Data set on films that contain antimony, with electron affinity and minimum direct gap

The values below were calculated, not measured. They cover electron affinity and minimum direct gap for 8 films that contain antimony and were obtained with PBE+D3(BJ) in CP2K 2026.2. The crystal structures had been relaxed with PBE beforehand.

| crystal | crystal structure | film | electron affinity (eV) | minimum direct gap (eV) |
|---|---|---|---|---|
| Al3Ga2SbAs4(11-20) | R3m | 6.2 Å | 4.74 | 0.28 |
| Ga2SbAs(11-20) | R3m | 8.5 Å | 3.94 | 0.85 |
| Ga3SbAs2(11-20) | P3m1 | 8.4 Å | 3.80 | 0.96 |
| GaAlSb2(11-20) | R3m | 4.4 Å | 3.79 | 1.38 |
| AuSbTe2(11-20) | R3m | 4.1 Å | 3.86 | 0.16 |
| AlSb(11-20) | wurtzite | 8.8 Å | 3.74 | 1.36 |
| KSbS2(001) | C2/c | 11.9 Å | 3.41 | 1.45 |
| Al3Ga2Sb5(010) | Cm | 4.4 Å | 3.84 | 1.43 |

In most pairs of crystals, the one with the larger electron affinity had the smaller minimum direct gap. Al3Ga2Sb5(010) and AlSb(11-20) did not fit the tendency. Al3Ga2Sb5(010) had the larger electron affinity, 3.84 eV against 3.74 eV, and still the larger minimum direct gap, 1.43 eV against 1.36 eV. With an electron affinity of 3.86 eV, AuSbTe2(11-20) was close to Al3Ga2Sb5(010) at 3.84 eV. In minimum direct gap, however, the two stood apart, at 0.16 eV and 1.43 eV.